### Calculated distance to the site's neighbours and change in volume per atom for point defects in crystals that contain tantalum

All values in this table were calculated with MACE-MPA-0, using MACE. It covers the distance to the site's neighbours and change in volume per atom of 6 point defects in crystals that contain tantalum.

\begin{tabular}{lrrrr}
\hline
crystal & crystal structure & defect & mean distance to neighbours (Å) & change in volume (\%) \\
\hline
Ta3S5 & P1 & 10\% Cl & 2.542 & -0.3 \\
TaRe2 & I4/mmm & Mo-doped, cell of 27 atoms & 2.743 & 0.3 \\
Ta4SiC3 & P6\_3/mmc & 25\% As & 2.670 & 0.5 \\
Ta2O5 & Cmmm & 10\% N, +0.8\% biaxial strain in the (001) plane & 1.901 & 0.5 \\
TaNb5N6 & R32 & 20\% Bi & 2.450 & 6.8 \\
TaPbSe2 & P-6m2 & 25\% As & 3.360 & -1.9 \\
\hline
\end{tabular}

Crystals with a larger distance to the site's neighbours generally had a smaller change in volume per atom. Mo-doped TaRe2 and Ta3S5 with 10% Cl went against this trend. Mo-doped TaRe2 had the larger distance to the site's neighbours of the two (2.743 Å against 2.542 Å), yet its change in volume per atom was larger: 0.3 % against -0.3 %. The upper end of the change in volume per atom range was 6.8 %, for TaNb5N6 with 20% Bi. The lower end was -1.9 %, for TaPbSe2 with 25% As.